We list 8 crystals that contain nitrogen in the table below. Each row shows the Young's modulus, elastic constant C33 and effective electron mass of one crystal. These values were computed with PBEsol in the unnamed code.

```
crystal	structure	Young's modulus (GPa)	C33 (GPa)	electron mass (mₑ)
ScIn5N6	P31m	135	205.92	0.1
ScGa5N6	P3m1	206	331.73	0.2
Ge3N4	P31c	231	320.43	0.3
ScAl2InN4	P-42m	181	240.47	0.3
Zn2GaPN4	I-4	266	276.37	0.3
ZrSi5N8	R-3m	443	497.74	0.5
Si3N4	P6_3/m	304	532.02	0.5
Mn2FeC6N6	P-31m	86	133.12	1.7
```

The effective electron mass ranges from 0.1 mₑ for ScIn5N6 to 1.7 mₑ for Mn2FeC6N6. Knowing the Young's modulus of a crystal here says little about its effective electron mass. 3 crystals in the table contain scandium. Their mean effective electron mass is 0.2 mₑ. The mean for the other crystals is 0.7 mₑ.